**Maximum zone-centre phonon frequency without LO shift and elastic constant C33 of crystals that contain zirconium**

The table below lists the maximum zone-centre phonon frequency without LO shift and elastic constant C33 of 8 crystals that contain zirconium, all calculated with PBEsol in the unnamed code.

```
crystal	max. phonon at Γ, no LO shift (cm⁻¹)	C33 (GPa)
ZrHfNb2N4 (P3m1)	655.72	573.2
ZrHfTi2N4 (P4mm)	631.49	569.6
ZrB2 (P6/mmm)	786.45	453.9
ZrTi2WGe4 (I-4m2)	309.07	328.3
ZrHfO4 (P-4m2)	649.22	314.2
ZrTiCo2Bi2 (P-4m2)	251.84	255.4
Zr2Hf2C (P4/mmm)	517.15	220.3
Cs4ZrHfI12 (R-3m)	197.68	21.4
```

The maximum zone-centre phonon frequency without LO shift ranges from 197.68 cm⁻¹ for Cs4ZrHfI12 to 786.45 cm⁻¹ for ZrB2. As a rule, though not always, a crystal with a higher elastic constant C33 also has a higher maximum zone-centre phonon frequency without LO shift. ZrHfNb2N4 and ZrB2 go against this trend. ZrHfNb2N4 has the higher elastic constant C33 of the two (573.2 GPa against 453.9 GPa), yet its maximum zone-centre phonon frequency without LO shift, 655.72 cm⁻¹, is lower than that of ZrB2, 786.45 cm⁻¹.